**Formation energy, Drude plasma energy, shear modulus and Poisson's ratio of crystals that contain molybdenum**

Below, formation energy, Drude plasma energy, shear modulus and Poisson's ratio for 10 crystals that contain molybdenum. All of it was calculated in VASP at the PBEsol level.

| crystal | structure | formation energy (eV/atom) | Drude plasma energy (eV) | shear modulus (GPa) | Poisson's ratio |
|---|---|---|---|---|---|
| TiNbMo2 | Cmmm | −0.08 | 6.74 | 69 | 0.35 |
| TaNb2Mo3 | P4/mmm | −0.15 | 8.07 | 92 | 0.33 |
| NbMo2 | I4/mmm | −0.11 | 7.46 | 105 | 0.31 |
| TaMo2 | I4/mmm | −0.17 | 7.20 | 116 | 0.31 |
| WMo3 | P2/m | 0.00 | 8.31 | 134 | 0.30 |
| TiCuMo | P4/nmm | −0.16 | 4.63 | 85 | 0.30 |
| WMo3 | Fm-3m | −0.01 | 7.79 | 135 | 0.30 |
| HfMoSi | Ima2 | −0.59 | 2.28 | 110 | 0.26 |
| CrMoC2 | P-3m1 | −0.02 | 4.17 | 242 | 0.22 |
| WMoSi4 | Cmmm | −0.53 | 2.60 | 196 | 0.17 |

The Poisson's ratio spans from WMoSi4, at 0.17, to TiNbMo2, at 0.35. On the whole, the crystals with a higher shear modulus are the ones with a lower Poisson's ratio. The trend fails for TaMo2 and TiCuMo. TaMo2 leads in shear modulus, 116 GPa to 85 GPa, and yet its Poisson's ratio of 0.31 is higher than the 0.30 of TiCuMo. WMo3 (P2/m) and HfMoSi likewise go against the tendency. Although WMo3 (P2/m) has a higher shear modulus than HfMoSi (134 GPa and 110 GPa), the Poisson's ratio of WMo3 (P2/m) is higher (0.30 and 0.26). Averaged over the 3 crystals that contain niobium, the Poisson's ratio is 0.33, against 0.27 for the rest.